This table reports the distance to the site's neighbours and change in volume per atom of 6 point defects in crystals that contain carbon, calculated with PET-OMAD-S using UPET 0.3.1.

| crystal | crystal structure | defect | mean distance to neighbours (Å) | change in volume (%) |
|---|---|---|---|---|
| AlW3C2 | P6_3/mmc | 16.7% Ga | 2.88 | 0.028 |
| Si2GeC | P-4m2 | 25% Al | 2.04 | 1.989 |
| Ti3NbC4 | Pmmm | 6.25% B | 2.21 | 0.747 |
| Si2Ge3C | P3m1 | 8.33% Al | 2.37 | 0.276 |
| MgNi3C | Pm-3m | S-doped, cell of 40 atoms | 2.10 | 3.064 |
| Ta4NbC5 | R-3m | 6.67% B | 2.25 | 0.502 |

Among these crystals, S-doped MgNi3C has the largest change in volume per atom, 3.064 %, and AlW3C2 with 16.7% Ga the smallest change in volume per atom, 0.028 %. There is a general tendency for the distance to the site's neighbours to be smaller where the change in volume per atom is larger. This does not hold for S-doped MgNi3C compared with Si2GeC with 25% Al. With a larger change in volume per atom, 3.064 % versus 1.989 %, S-doped MgNi3C nonetheless has a larger distance to the site's neighbours, 2.10 Å versus 2.04 Å.